The calculations covered 10 point defects in crystals that contain tin. They were done in Quantum ESPRESSO with PBE. The table records the change in volume per atom and distance to the site's neighbours for each.

```
crystal     crystal structure                      defect  change in volume (%)  mean distance to neighbours (Å)
HfSi2SnO8               I-4m2                       25% B                 −1.86                             1.50
BaSnO3       cubic perovskite  Sr-doped, cell of 40 atoms                 −0.65                             2.92
K2Sn2O3                  R-3m  Bi-doped, cell of 28 atoms                 −0.57                             2.16
GeSn7                   P-43m  Ga-doped, cell of 32 atoms                 −0.10                             2.71
Ge5Sn3                   P3m1                    16.7% In                  0.00                             2.73
CaSnO3       cubic perovskite  Sc-doped, cell of 40 atoms                  0.68                             2.81
KSnO3                    P4mm                      25% Pb                  2.34                             2.14
SnPb3S4                P4/mmm                     6.25% I                  2.80                             3.23
ZnSnO3                    R32                      25% Ag                  3.19                             2.23
Sr3Ti2SnO9             P4/mmm   P-doped, cell of 30 atoms                 15.43                             2.68
```

The distance to the site's neighbours was largest for SnPb3S4 with 6.25% I (3.23 Å) and smallest for HfSi2SnO8 with 25% B (1.50 Å). In these crystals, the change in volume per atom did not follow the distance to the site's neighbours in any clear way.